This table contains calculated ionisation energy, band gap and electron affinity for 9 films with (11-20) faces. Method: HSE06@PBE. Code: GPAW. Before the calculations reported here, each structure was relaxed using PBEsol.

```
crystal	crystal structure	film	ionisation energy (eV)	band gap (eV)	electron affinity (eV)
Pb2SeS(11-20)	R-3m	8.5 Å	5.00	1.73	3.271
CdSe(11-20)	wurtzite	6.4 Å	6.39	2.57	3.824
SrCdF4(11-20)	R-3m	7.9 Å	8.37	6.13	2.244
SrCaF4(11-20)	R-3m	4.0 Å	8.93	7.91	1.026
Na3YCl6(11-20)	R-3	10.5 Å	8.05	5.93	2.116
GaP(11-20)	wurtzite	3.8 Å	6.29	2.73	3.554
NaBiS2(11-20)	R-3m	6.0 Å	4.84	1.01	3.828
MgCdTeS(11-20)	P3m1	8.6 Å	6.34	2.69	3.647
Mg3Te2S(11-20)	P3m1	8.7 Å	6.29	3.24	3.056
```

A higher ionisation energy mostly goes with a larger band gap in these crystals. An exception is CdSe(11-20): its ionisation energy is higher than that of Mg3Te2S(11-20) (6.39 eV against 6.29 eV), yet its band gap is smaller (2.57 eV against 3.24 eV). Crystals that contain sulfur (4 in the table) average 5.62 eV in ionisation energy, against 7.61 eV for the others.